Calculated volume per atom, density and formation energy of crystals that contain titanium

For this exercise I calculated the volume per atom, density and formation energy of 17 crystals that contain titanium with PET-MAD-S 1.6, running UPET 0.3.1, and collected the results in the table below. The mean atomic mass in the table is not a result of the calculations. It follows from the formula alone.

```
crystal,structure,mean atomic mass (u),volume per atom (Å³),density (g/cm³),formation energy (eV/atom)
HfTi2V2N5,Immm,44.6,9.65,7.676,-1.6456
TiNb2MoN4,P-6m2,48.2,10.36,7.729,-1.1462
HfTi2Nb2N5,R3m,53.0,10.48,8.396,-1.6280
ZrTi2Ta2N5,R3m,61.9,10.54,9.751,-1.5811
ZrTi2VC4,C2/m,35.7,10.66,5.570,-0.8750
Ti6WMoC2N2,C2,51.6,12.60,6.797,-0.9674
TiTaVSi6,P2,49.8,13.51,6.120,-0.4752
TiCu,P4/nmm,55.7,14.14,6.543,-0.1533
HfTi3P3C,R3m,53.4,14.61,6.066,-1.1340
BaTiF6,P2/m,37.4,15.23,4.076,-3.4939
HfTiIr4,F-43m,165.9,16.25,16.950,-0.6011
Ti2SiGe,C222,49.1,16.34,4.992,-0.2331
ZrTiSi2,Pmc2_1,48.8,16.36,4.954,-0.8584
TiNbAl2,P3m1,48.7,16.91,4.780,-0.0869
ZrTi,P-3m1,69.5,20.58,5.610,0.0629
Ti2Pb2P3Cl3,P-6m2,70.9,20.98,5.614,-0.7577
TiAg4Se2S2,Fmm2,77.9,23.52,5.502,-0.5304
```

Of all entries, TiAg4Se2S2 has the largest volume per atom, at 23.52 Å³, and HfTi2V2N5 the smallest, at 9.65 Å³. A higher formation energy tends to come with a larger volume per atom here, although the pattern is not strict. Among the exceptions I count ZrTi2VC4 and BaTiF6. Here the crystal with the higher formation energy, ZrTi2VC4 (-0.8750 eV/atom against -3.4939 eV/atom), has the smaller volume per atom (10.66 Å³ against 15.23 Å³). Another pair that breaks the pattern is TiCu and ZrTiSi2. Of the two, TiCu has the higher formation energy (-0.1533 eV/atom against -0.8584 eV/atom), but its volume per atom of 14.14 Å³ is smaller than the 16.36 Å³ found for ZrTiSi2. If I take only the 5 crystals that contain nitrogen, the mean volume per atom is 10.73 Å³. Without them it is 16.59 Å³.